The values in the following table, the surface energy, mean nearest-neighbour distance and work function of 6 films with (110) faces, were obtained from PW91 calculations in SIESTA.

```
crystal       crystal structure    film  surface energy (J/m²)  mean nearest-neighbour distance (Å)  work function (eV)
Ni2CuIr(110)               Pmmm   6.3 Å                   2.24                                 2.52                 5.0
Ti2CN(110)               P4/mmm   6.4 Å                   1.52                                 2.10                 3.4
Al2Pt(110)         antifluorite  10.5 Å                   1.39                                 2.55                 4.3
AgAu(110)                P4/mmm   8.2 Å                   1.12                                 2.89                 4.4
Au(110)                     bcc   9.3 Å                   1.12                                 2.86                 5.1
SnSb(110)                P4/mmm   8.7 Å                   0.41                                 2.96                 3.9
```

The mean nearest-neighbour distance ranges from 2.10 Å for Ti2CN(110) up to 2.96 Å for SnSb(110). Crystals with a higher surface energy tend to have a smaller mean nearest-neighbour distance. One exception is Ni2CuIr(110), which has a higher surface energy than Ti2CN(110) (2.24 J/m² against 1.52 J/m²) but a larger mean nearest-neighbour distance (2.52 Å against 2.10 Å).